## Table of mean nearest-neighbour distance and density for crystals of space group Pm

For 7 crystals of space group Pm, the mean nearest-neighbour distance and density were calculated with r2SCAN, using the unnamed plane-wave code, and are collected in the following table. The mean atomic mass is listed for reference. It follows from the formula and is not a result of the calculations.

| crystal | mean nearest-neighbour distance (Å) | mean atomic mass (u) | density (g/cm³) |
|---|---|---|---|
| Ta5Nb3C2N2 | 2.173 | 103 | 12.483 |
| Zr3TiPt4Si4 | 2.546 | 101 | 10.522 |
| NiPtIr2Si4 | 2.377 | 94 | 11.117 |
| Ta2RuCN2 | 2.022 | 84 | 12.139 |
| TaNi6Ir2Si3 | 2.349 | 83 | 11.518 |
| ZrNbW2Si4 | 2.545 | 83 | 9.035 |
| Ti2NiPdSi4 | 2.406 | 47 | 5.512 |

The mean nearest-neighbour distance is largest for Zr3TiPt4Si4 (2.546 Å) and smallest for Ta2RuCN2 (2.022 Å). The mean nearest-neighbour distance and the density broadly run in opposite directions: the crystals with a larger mean nearest-neighbour distance mostly have a lower density. This does not hold for Zr3TiPt4Si4 and Ti2NiPdSi4. The mean nearest-neighbour distance of Zr3TiPt4Si4 is larger (2.546 Å against 2.406 Å), but its density is higher, at 10.522 g/cm³ against 5.512 g/cm³.

It should be kept in mind that these calculations do not establish whether every crystal listed can be made. Some are known only on paper.